**Crystals that contain tellurium: density and band gap**

The table below gives the density and band gap of 11 crystals that contain tellurium, calculated with TPSS in VASP.

| crystal | density (g/cm³) | band gap (eV) |
|---|---|---|
| Li3NbTe2S2 (Cmm2) | 2.8 | 1.876 |
| Mg2TeS (P4/mmm) | 3.9 | 1.204 |
| SrTe (rock salt) | 4.7 | 1.817 |
| Zn4TeSeS2 (Pmm2) | 4.9 | 1.316 |
| Al2TeSe (P4/mmm) | 5.2 | 0.000 |
| Zn4TeSe2O (P-42m) | 5.5 | 0.000 |
| Zn3Cd4Te7 (Imm2) | 5.6 | 0.922 |
| ZnPbTe2 (P-4m2) | 5.8 | 0.416 |
| CdPbTe2 (R-3m) | 7.6 | 0.000 |
| AlAuTeSe (P4mm) | 8.0 | 0.000 |
| Pb2TeSe (R-3m) | 8.0 | 0.632 |

A nearly identical density need not mean a similar band gap, as Zn4TeSe2O (5.5 g/cm³, 0.000 eV) and Zn3Cd4Te7 (5.6 g/cm³, 0.922 eV) show. Crystals with a higher density tend to have a smaller band gap. One departure from the tendency involves Pb2TeSe and Al2TeSe. Although Pb2TeSe has the higher density of the two, at 8.0 g/cm³ against 5.2 g/cm³, its band gap of 0.632 eV is larger than the 0.000 eV of Al2TeSe. ZnPbTe2 and Zn4TeSe2O likewise break the trend. The density of ZnPbTe2 is higher, at 5.8 g/cm³ compared with 5.5 g/cm³, whereas its band gap is larger: 0.416 eV against 0.000 eV for Zn4TeSe2O. The mean density is 3.9 g/cm³ for the 3 crystals that contain sulfur and 6.3 g/cm³ for the remainder.